What follows is a table of 7 crystals that contain nitrogen, each given with its elastic constant C12, elastic constant C13 and band gap. None of these figures was measured: they come from calculations with PBEsol, carried out in Quantum ESPRESSO 7.5.

```
crystal,structure,C12 (GPa),C13 (GPa),band gap (eV)
Zr2TiTaN4,P4/mmm,133.5,131,0.0
Ba2NCl,R-3m,30.9,32,0.9
Ca2MgAsN,P4/mmm,17.8,35,0.0
Zr2N2O,I4/mmm,131.4,128,1.5
Sr2NCl,R-3m,31.7,30,1.8
Hf2TiN3,I4/mmm,224.5,120,0.0
NaSbN2,R-3m,72.5,28,1.6
```

A larger band gap usually goes along with a lower elastic constant C13, although the pattern is not strict. The trend fails for Zr2N2O against Ca2MgAsN: Zr2N2O leads in band gap (1.5 eV against 0.0 eV), but its elastic constant C13 is higher (128 GPa against 35 GPa).